Distance to the site's neighbours and change in volume per atom of point defects in crystals that contain arsenic

For each of 9 point defects in crystals that contain arsenic the table gives distance to the site's neighbours and change in volume per atom from PET-OMat-S calculations run in UPET.

| crystal | crystal structure | defect | mean distance to neighbours (Å) | change in volume (%) |
|---|---|---|---|---|
| Ti4As3 | I-43d | V-doped, cell of 28 atoms | 2.7102 | -0.6 |
| FeNiAs4 | R-3m | Co-doped, cell of 24 atoms | 2.4997 | 0.2 |
| GaInAsP | P3m1 | Pb-doped, cell of 32 atoms | 2.7034 | 1.1 |
| AlIn2Sb2As | P3m1 | Mg-doped, +2% biaxial strain in the (0001) plane, cell of 24 atoms | 2.7454 | 0.0 |
| BaCu2As2 | I4/mmm | Ni-doped, cell of 25 atoms | 2.3793 | -0.4 |
| Ga6SbAs5 | P3m1 | Si-doped, cell of 36 atoms | 2.4443 | 0.0 |
| InNi6As | P4/mmm | Al-doped, cell of 32 atoms | 2.5519 | -1.8 |
| Al2Ga2InAs5 | R3m | S-doped, cell of 30 atoms | 2.5864 | 0.1 |
| Al2Ga3As2P3 | Cm | Sn-doped, cell of 30 atoms | 2.5693 | 1.8 |

The table shows no clear relation between change in volume per atom and distance to the site's neighbours.